Calculated with r2SCAN in VASP, the effective electron mass and lattice parameter a of 12 crystals of space group Fm-3m that contain fluorine are collected in the table below.

| crystal | electron mass (mₑ) | a (Å) |
|---|---|---|
| Cs2NaYF6 | 0.457 | 9.0133 |
| Cs2NaAlF6 | 0.468 | 8.5854 |
| RbKMg2F6 | 0.499 | 8.0247 |
| Cs2SiF6 | 0.517 | 8.8659 |
| Tl2SiF6 | 0.539 | 8.4179 |
| Na3AlF6 | 0.579 | 7.8464 |
| In2SnF6 | 0.580 | 8.6370 |
| CsTlF3 | 0.646 | 9.5677 |
| KLi2InF6 | 0.674 | 8.9833 |
| NaSbF6 | 0.893 | 8.2736 |
| NaTl2RhF6 | 1.061 | 8.4699 |
| Cs2PbF6 | 1.157 | 9.2184 |

At the top of the effective electron mass range sits Cs2PbF6 with 1.157 mₑ. At the bottom is Cs2NaYF6 with 0.457 mₑ. Sorting by lattice parameter a does not bring the effective electron masses into any recognisable pattern. For Tl2SiF6 and NaTl2RhF6, lattice parameter a is almost identical at 8.4179 Å and 8.4699 Å, whereas effective electron mass differs clearly, at 0.539 mₑ and 1.061 mₑ.